The mean nearest-neighbour distance and minimum optical phonon frequency in this table come from PBEsol calculations in SIESTA and cover 6 crystals of three elements. The mean atomic mass column comes from the chemical formula alone.

\begin{tabular}{lrrr}
\hline
crystal & mean nearest-neighbour distance (Å) & mean atomic mass (u) & min. optical phonon at Γ (cm⁻¹) \\
\hline
Re3SnC (Pm-3m) & 2.237 & 137.87 & -119.89 \\
CoCu5Sn6 (P-3m1) & 2.569 & 90.74 & 58.50 \\
Ga4Ni3Pt (Cmmm) & 2.517 & 81.26 & 65.48 \\
GePbO2 (Cmc2\_1) & 2.031 & 77.96 & -46.18 \\
LiAl2Rh (Heusler) & 2.598 & 40.95 & 213.98 \\
Mg3ZnO4 (C2/m) & 2.112 & 25.29 & 151.28 \\
\hline
\end{tabular}

Sorting by minimum optical phonon frequency puts the crystals roughly, but not exactly, in order of falling mean atomic mass. CoCu5Sn6 does not fit the trend. Compared with GePbO2, its minimum optical phonon frequency is higher (58.50 cm⁻¹ against -46.18 cm⁻¹), while its mean atomic mass is higher (90.74 u against 77.96 u). Minimum optical phonon frequency ranges from -119.89 cm⁻¹ for Re3SnC up to 213.98 cm⁻¹ for LiAl2Rh. In the phonon table, a negative frequency stands for an imaginary one. Where one appears, the structure is not stable in this form.